Table of maximum shift of a host atom and defect formation energy for point defects in crystals that contain silicon

For 7 point defects in crystals that contain silicon, the maximum shift of a host atom and defect formation energy were computed with SevenNet-0 using SevenNet, and the results are given in the table.

```
crystal      crystal structure                                      defect  max. shift of a host atom (Å)  defect formation energy (eV)
ZrHfSi2O8                I-4m2  Si vacancy (site 2 of 2), cell of 35 atoms                          0.149                         14.12
SiC                        R3m   C vacancy (site 1 of 5), cell of 39 atoms                          0.052                          3.05
Co2Ni2Si7Ge               Fmm2            B interstitial, cell of 25 atoms                          0.626                          1.60
Si4GeSnN8                   Pm  Si vacancy (site 1 of 4), cell of 27 atoms                          0.529                         10.31
RuSi                     P2_13                Si vacancy, cell of 31 atoms                          0.093                          1.75
SiGe3Sn2                  P3m1           Ge interstitial, cell of 25 atoms                          1.878                          1.41
VSiC2                     P3m1            V interstitial, cell of 49 atoms                          1.345                         -1.55
```

The highest defect formation energy belongs to the Si vacancy in ZrHfSi2O8 (14.12 eV), the lowest to the V interstitial in VSiC2 (-1.55 eV). There is a general tendency for the defect formation energy to be lower when the maximum shift of a host atom is larger. Against this tendency, the defect formation energy of the Si vacancy in ZrHfSi2O8 is higher than that of the C vacancy in SiC, 14.12 eV as opposed to 3.05 eV, even though the Si vacancy in ZrHfSi2O8 has the larger maximum shift of a host atom of the two (0.149 Å as opposed to 0.052 Å).

All defects considered are neutral. Their energies are given for atoms exchanged with the pure elements.